Mean nearest-neighbour distance and surface energy for a set of films with (10-10) faces

The table below lists the mean nearest-neighbour distance and surface energy of 14 films with (10-10) faces, all calculated with MEAM in LAMMPS.

| crystal | crystal structure | film | mean nearest-neighbour distance (Å) | surface energy (J/m²) |
|---|---|---|---|---|
| Ir(10-10) | hcp | 11.8 Å | 2.7085 | 2.9 |
| FePt(10-10) | R-3m | 5.5 Å | 2.5854 | 2.5 |
| CoPt(10-10) | R-3m | 6.2 Å | 2.4849 | 2.4 |
| Ti(10-10) | hcp | 20.1 Å | 2.8693 | 2.3 |
| Zr(10-10) | hcp | 16.5 Å | 3.1501 | 2.2 |
| Co(10-10) | hcp | 10.8 Å | 2.4645 | 2.1 |
| NiPt(10-10) | R-3m | 3.8 Å | 2.5157 | 1.8 |
| CoPd(10-10) | P-3m1 | 4.5 Å | 2.4971 | 1.7 |
| NiCu(10-10) | R-3m | 5.0 Å | 2.4640 | 1.6 |
| Pd(10-10) | hcp | 9.4 Å | 2.6472 | 1.4 |
| NiPd(10-10) | P-3m1 | 6.9 Å | 2.4998 | 1.3 |
| MgAl(10-10) | R-3m | 6.1 Å | 2.8809 | 0.7 |
| Al(10-10) | P6_3/mmc | 9.9 Å | 2.8114 | 0.6 |
| Pb(10-10) | hcp | 14.9 Å | 3.4239 | 0.4 |

We find no clear pattern linking the mean nearest-neighbour distance to the surface energy in this set. Of the crystals listed, Pb(10-10) has the largest mean nearest-neighbour distance (3.4239 Å) and NiCu(10-10) the smallest (2.4640 Å).